Computed elastic constant C13, formation energy and transverse speed of sound, crystals that contain silicon

This table holds elastic constant C13, formation energy and transverse speed of sound of 10 crystals that contain silicon, all worked out by calculation in UPET 0.3.1 with PET-OMat-S.

| crystal | structure | C13 (GPa) | formation energy (eV/atom) | transverse speed of sound (km/s) |
|---|---|---|---|---|
| RuMo3Si4 | P-6m2 | 188.88 | -0.367 | 3.6 |
| Co7NiSi8 | R3 | 140.15 | -0.598 | 4.1 |
| NiIrSi4 | R-3m | 137.41 | -0.413 | 2.2 |
| Co2RuSi6 | P-3m1 | 131.99 | -0.383 | 3.2 |
| Ti3Ta3SiGe2 | P-62m | 126.10 | -0.545 | 3.0 |
| Co2Ni6Si3Ge | P3m1 | 112.15 | -0.403 | 2.7 |
| Co3Ni5Si2Ge2 | P3m1 | 103.51 | -0.321 | 2.5 |
| WMoSi2Ge2 | P4mm | 85.35 | -0.185 | 3.9 |
| SiGe4Sn | P3m1 | 24.87 | 0.060 | 2.7 |
| Li9Si4 | P6_3/mmc | -0.77 | -0.248 | 4.4 |

Crystals with a higher formation energy mostly have a lower elastic constant C13. RuMo3Si4 and Ti3Ta3SiGe2 are an exception. The formation energy of RuMo3Si4, -0.367 eV/atom, exceeds that of Ti3Ta3SiGe2, -0.545 eV/atom, yet the elastic constant C13 of RuMo3Si4 is higher: 188.88 GPa against 126.10 GPa. RuMo3Si4 has the highest elastic constant C13 in the table, at 188.88 GPa, and Li9Si4 the lowest, at -0.77 GPa.

Not all of these crystals need be possible to make. Some of them exist only on paper, and calculations like these cannot tell which.